# The defect formation energy and density of states near the Fermi level of point defects in crystals that contain silicon

Using PBEsol as implemented in the unnamed plane-wave code, the defect formation energy and density of states near the Fermi level were computed for 12 point defects in crystals that contain silicon. The table summarizes these values.

| crystal | crystal structure | defect | defect formation energy (eV) | DOS within 0.4 eV of the Fermi level (states/eV per atom) |
|---|---|---|---|---|
| Si4GeC3 | P-4m2 | Si-on-Ge antisite, cell of 32 atoms | -0.22 | 0.175 |
| PdPtSiGe | Pmc2_1 | Pd vacancy, cell of 31 atoms | 1.69 | 0.276 |
| Si9GeC4 | Cm | Si interstitial, cell of 43 atoms | 3.21 | 0.146 |
| HfTiMo2Si4 | C2/m | B interstitial, cell of 33 atoms | 0.42 | 0.422 |
| NbPt2Si3 | Pmc2_1 | Pt vacancy (10-fold site), cell of 23 atoms | 2.54 | 0.356 |
| HfTa2Si6 | C222 | Ta vacancy, cell of 35 atoms | 4.19 | 0.287 |
| NbSi2 | P6_422 | Nb-on-Si antisite, cell of 27 atoms | 4.30 | 0.361 |
| Ca6SiBiN2 | Fm-3m | Bi-on-Si antisite, cell of 40 atoms | -2.23 | 0.389 |
| Si7Ge | R3 | Ge-on-Si antisite (site 2 of 3), cell of 32 atoms | 0.19 | 0.138 |
| Pd2Si | Pnma | Si vacancy, cell of 23 atoms | 0.13 | 0.288 |
| ThIrSi3 | I4mm | H interstitial, −2% biaxial strain in the (001) plane, cell of 26 atoms | 0.79 | 0.387 |
| Nb2VSi6 | C222 | Nb-on-V antisite, cell of 36 atoms | -0.32 | 0.358 |

The defect formation energy does not follow the density of states near the Fermi level in any evident way here. Although the Bi-on-Si antisite in Ca6SiBiN2 and the H interstitial in ThIrSi3 are almost equal in density of states near the Fermi level, at 0.389 states/eV per atom and 0.387 states/eV per atom, their defect formation energy differs markedly: -2.23 eV against 0.79 eV. The density of states near the Fermi level ranges from 0.138 states/eV per atom for the Ge-on-Si antisite in Si7Ge to 0.422 states/eV per atom for the B interstitial in HfTiMo2Si4. Grouping the table shows a difference in density of states near the Fermi level: a mean of 0.184 states/eV per atom for the 4 crystals that contain germanium, and 0.356 states/eV per atom for the rest. The defect energies are for neutral defects, with atoms exchanged with the pure elements.